## Calculated volume per atom and density of crystals of the Cu3Au type that contain antimony

The table lists volume per atom and density for 19 crystals of the Cu3Au type that contain antimony, calculated with PBE in VASP. Mean atomic masses are derived from the formulas, not from the calculations. Measured densities are usually slightly higher than those from PBE, because PBE gives slightly larger volumes.

```
crystal,volume per atom (Å³),mean atomic mass (u),density (g/cm³)
SbS3,19.01,54.48,4.8
KSb3,29.15,101.09,5.8
LiSb3,25.52,93.06,6.1
Sb3S,24.57,99.34,6.7
Sb3P,24.40,99.06,6.7
ZnSb3,25.53,107.67,7.0
VSb3,24.53,104.06,7.0
InSb3,27.84,120.03,7.2
Sb3As,25.46,110.05,7.2
Sb3Se,25.69,111.06,7.2
SnSb3,27.78,121.00,7.2
ZrSb3,25.39,114.13,7.5
AgSb3,25.65,118.29,7.7
NbSb3,24.07,114.55,7.9
PdSb3,24.03,117.93,8.1
MoSb3,23.18,115.31,8.3
BiSb3,28.56,143.56,8.3
RuSb3,22.68,116.59,8.5
OsSb3,22.42,138.88,10.3
```

- OsSb3 has the highest density, at 10.3 g/cm³. SbS3 has the lowest, at 4.8 g/cm³.
- The data show a tendency for mean atomic mass to increase with density: entries with a higher density mostly have a higher mean atomic mass.
- The tendency does not hold for MoSb3 compared with SnSb3. With density values of 8.3 g/cm³ and 7.2 g/cm³, their mean atomic masses are 115.31 u and 121.00 u, so the mean atomic mass of MoSb3 is lower.
- Although its atoms are heavier, SnSb3 is less dense than MoSb3. This is because its atoms take up more room, 27.78 Å³ per atom against 23.18 Å³, and the difference in volume outweighs the difference in mass.
- NbSb3 and InSb3 also depart from the tendency. NbSb3 has the higher density, 7.9 g/cm³ compared with 7.2 g/cm³, but its mean atomic mass of 114.55 u is lower than the 120.03 u of InSb3.
- Comparing InSb3 and NbSb3: InSb3 has the heavier atoms but also the larger volume per atom (27.84 Å³ against 24.07 Å³). Since density is mean atomic mass divided by volume per atom, the volume difference decides, and InSb3 is less dense.